**Calculated mean nearest-neighbour distance and Young's modulus of crystals that contain aluminium**

The mean nearest-neighbour distance and Young's modulus listed here for 11 crystals that contain aluminium are calculated values. We obtained them with PBEsol in the unnamed code.

| crystal | structure | mean nearest-neighbour distance (Å) | Young's modulus (GPa) |
|---|---|---|---|
| AlRu3Mo2 | P4/mmm | 2.6219 | 302.8 |
| Al3Cu2Ru | P4/mmm | 2.5541 | 216.9 |
| TiAlNi2 | Heusler | 2.5236 | 188.9 |
| AlGa2In3As6 | C222 | 2.5103 | 83.2 |
| AlGaIn3As5 | Cm | 2.5092 | 80.6 |
| Al3Ga2As5 | R3m | 2.4537 | 103.0 |
| Al2SbP | R3m | 2.4478 | 89.9 |
| Al3Ga2InAs5P | Cm | 2.4367 | 95.9 |
| Al3GaIn2P6 | P31m | 2.3852 | 103.7 |
| Al5B3N8 | Pm | 1.6884 | 337.3 |
| AlGaInB5N8 | Pm | 1.6256 | 292.1 |

The mean nearest-neighbour distance ranges from 1.6256 Å for AlGaInB5N8 to 2.6219 Å for AlRu3Mo2. Sorting by mean nearest-neighbour distance does not put the crystals in any recognisable order of Young's modulus.